**Crystals of four elements compared by mean nearest-neighbour distance and elastic constant C11**

This brief covers 14 crystals of four elements. For each, it gives mean nearest-neighbour distance and elastic constant C11. The values come from MACE-MPA-0 calculations run in MACE 0.3.16.

| crystal | structure | mean nearest-neighbour distance (Å) | C11 (GPa) |
|---|---|---|---|
| KGdSn2O6 | P4/mmm | 2.1948 | 277 |
| TaRuWMo | F-43m | 2.7431 | 417 |
| KLaHfO4 | P4/nmm | 2.1836 | 154 |
| LuSc2AlO6 | P-6m2 | 2.0201 | 248 |
| LaNbGe2O8 | I-4m2 | 1.8612 | 247 |
| LiInAg6O4 | R-3m | 2.0545 | 56 |
| Cr4AlCuTe8 | F-43m | 2.6720 | 82 |
| Ni4CuAgSn2 | R-3m | 2.5679 | 229 |
| Mn6InGeC2 | P4/mmm | 2.1133 | 252 |
| GaInBi2S6 | P-6m2 | 2.5625 | 65 |
| MnAlCoSi | F-43m | 2.4396 | 280 |
| FeNi4Pd2Pt | P4mm | 2.5527 | 270 |
| LiGaPb2O6 | P-31m | 2.0874 | 229 |
| AlGa5BiAs5 | P3m1 | 2.5040 | 92 |

At the top of the elastic constant C11 range is TaRuWMo, with 417 GPa. At the bottom is LiInAg6O4, with 56 GPa. There is no clear pattern between the mean nearest-neighbour distance and the elastic constant C11 in this data. Mean elastic constant C11: 124 GPa for the 3 crystals that contain indium, 230 GPa for all others. Compare LuSc2AlO6 and LiInAg6O4. Their mean nearest-neighbour distances are 2.0201 Å and 2.0545 Å, nearly equal. Their elastic constants C11 are 248 GPa and 56 GPa, clearly apart.

Whether each crystal can be made is not shown here. Some are purely hypothetical.